## Calculated formation energy and volume per atom of crystals of four elements

Calculated values (PBE, GPAW 26.7.0) of the formation energy and volume per atom for 10 crystals of four elements follow. The mean atomic mass column follows directly from each formula. Densities from PBE are usually slightly too low, because its volumes are slightly larger than measured.

```
crystal            mean atomic mass (u)  formation energy (eV/atom)  volume per atom (Å³)
LiCuHgI4 (P222)                  111.24                     -0.6607                  37.0
GaInSbAs (I-4m2)                  95.31                     -0.1745                  29.8
CuAuSi4Sn4 (C2)                   84.77                      0.1574                  21.4
Li2CuBr2Cl (P3m1)                 45.45                     -1.1698                  19.9
AlPtIrAs (Pmn2_1)                122.30                     -0.5065                  16.2
Ti4TaAlGa4 (C2/m)                 67.83                     -0.3890                  16.0
ZnCrInFe (P4mm)                   72.01                      0.2726                  15.3
TiSiN2O (Cc)                      23.99                     -1.6349                  14.5
Ti6AlSiC4 (P-6m2)                 32.53                     -0.8417                  12.4
ScZr2TaO8 (I-4)                   44.70                     -3.2509                  11.3
```

On the whole, sorting by volume per atom also sorts by mean atomic mass, with some departures. The tendency fails for GaInSbAs and AlPtIrAs. Although GaInSbAs has the larger volume per atom (29.8 Å³ against 16.2 Å³), its mean atomic mass is lower (95.31 u against 122.30 u).